**Table of distance to the site's neighbours and change in volume per atom for point defects in crystals that contain phosphorus**

The table holds calculated distance to the site's neighbours and change in volume per atom. It covers 8 point defects in crystals that contain phosphorus. The method is PBE, and the program is VASP 6.6.1.

| crystal | crystal structure | defect | mean distance to neighbours (Å) | change in volume (%) |
|---|---|---|---|---|
| In7As2P5 | R3m | 6.67% Sn | 2.77 | 1.54 |
| InP | rock salt | Sn-doped, cell of 32 atoms | 2.76 | 0.20 |
| K2NaInP2 | C2/c | Sn-doped, cell of 24 atoms | 2.71 | 1.24 |
| AlInP2 | P-4m2 | Ge-doped, cell of 32 atoms | 2.48 | 0.92 |
| AlP | zinc blende | Ge-doped, cell of 32 atoms | 2.46 | 1.06 |
| GaP | zinc blende | 6.25% Ge | 2.43 | 0.87 |
| GaB2P3 | Cmc2_1 | 12.5% Si | 2.22 | 3.82 |
| AlGa2PN2 | Cm | 25% Zn | 2.16 | 0.21 |

The distance to the site's neighbours ranges from 2.16 Å for AlGa2PN2 with 25% Zn to 2.77 Å for In7As2P5 with 6.67% Sn. The change in volume per atom does not follow the distance to the site's neighbours in any clear way here. For the 3 crystals that contain gallium, the distance to the site's neighbours averages 2.27 Å. For all others it averages 2.64 Å.